### Crystals that contain iron, calculated formation energy, mean nearest-neighbour distance, maximum atomic spin moment and density

VASP 6.6.1 calculations with PBEsol gave the formation energy, mean nearest-neighbour distance, maximum atomic spin moment and density of the 8 crystals that contain iron tabulated below.

\begin{tabular}{lrrrrr}
\hline
crystal & structure & formation energy (eV/atom) & mean nearest-neighbour distance (Å) & max. spin moment of an atom (μB) & density (g/cm³) \\
\hline
CrFeO3 & R32 & -1.6596 & 1.9231 & 3.5 & 5.5 \\
Fe2HgS4 & spinel & -0.3569 & 2.2947 & 0.9 & 6.2 \\
Fe6NiGe & P4/mmm & -0.0367 & 2.4462 & 2.4 & 8.6 \\
Fe6SiSn2 & P-62m & -0.0138 & 2.3887 & 2.3 & 8.3 \\
Fe3Mo & Cu3Au type & 0.0218 & 2.5169 & 0.7 & 9.7 \\
Fe3Ni & P4/mmm & 0.0480 & 2.4326 & 2.6 & 8.5 \\
Fe2Co3Ni6Ru & Cm & 0.0528 & 2.4514 & 2.0 & 9.6 \\
Fe2Co3Ag3 & P4mm & 0.2475 & 2.4978 & 2.9 & 9.7 \\
\hline
\end{tabular}

Fe2Co3Ag3 has the highest formation energy in the table (0.2475 eV/atom), CrFeO3 the lowest formation energy (−1.6596 eV/atom). Where the formation energy is higher, the density is mostly higher as well. The tendency fails for Fe2Co3Ni6Ru compared with Fe3Mo: formation energy 0.0528 eV/atom against 0.0218 eV/atom, yet density 9.6 g/cm³ against 9.7 g/cm³, so its density is lower despite its higher formation energy.